## Mean nearest-neighbour distance and elastic constant C11 of crystals of two elements

Here are calculated values for 15 crystals of two elements, covering mean nearest-neighbour distance and elastic constant C11, obtained with r2SCAN+D4 using the unnamed plane-wave code. The mean atomic mass is included for reference and follows from the formula, not from any calculation.

```
crystal               mean nearest-neighbour distance (Å)  mean atomic mass (u)  C11 (GPa)
LiH (rock salt)                                      1.99                   4.0      85.08
NaH (rock salt)                                      2.39                  12.0      50.14
BAs (zinc blende)                                    2.06                  42.9     293.85
AlAs (zinc blende)                                   2.45                  51.0     118.37
CuBr (zinc blende)                                   2.44                  71.7      60.02
ZnSe (P4/nmm)                                        2.50                  72.2      85.49
GaAs (zinc blende)                                   2.44                  72.3     119.89
AgBr (zinc blende)                                   2.69                  93.9      34.82
InAs (zinc blende)                                   2.64                  94.9      84.44
CdSe (zinc blende)                                   2.65                  95.7      64.23
CdSe (P4/nmm)                                        2.72                  95.7      57.25
CdTe (zinc blende)                                   2.83                 120.0      52.80
In2Au (antifluorite)                                 2.83                 142.2      98.64
AuSb2 (fluorite)                                     2.95                 146.8      86.54
Bi5Sb3 (R3m)                                         3.00                 176.3      84.41
```

Comparing the mean nearest-neighbour distance with the elastic constant C11 row by row, no consistent pattern shows up.